Density and effective electron mass of crystals that contain indium

Here we present density and effective electron mass for 14 crystals that contain indium, all calculated with PBEsol in VASP 6.6.1.

```
crystal	structure	density (g/cm³)	electron mass (mₑ)
In2H2C	I-4m2	4.45	0.253
Al2In3As4P	Cm	4.78	0.050
Y2Sc2InN5	R3m	5.92	0.332
AlIn3Hg2Te8	C2	6.26	0.073
YGa3In2N6	P3m1	6.14	0.105
Ba3In2O6	I4/mmm	6.52	0.304
ScInO3	I4/mcm	5.48	1.595
ScInSi2O7	C2	4.20	0.521
Al3In2SbAs4	Cm	4.66	0.056
YScInN3	Imm2	6.33	0.383
Ga3InB2P6	C2	4.21	0.481
Sc2Al3InN6	Cm	5.08	0.554
GaIn3P4	Pmm2	4.66	0.061
InBiO3	C2/m	8.34	0.291
```

Here the density and the effective electron mass appear largely unrelated. On average, the density is 4.55 g/cm³ for the 3 crystals that contain phosphorus and 5.76 g/cm³ for the others.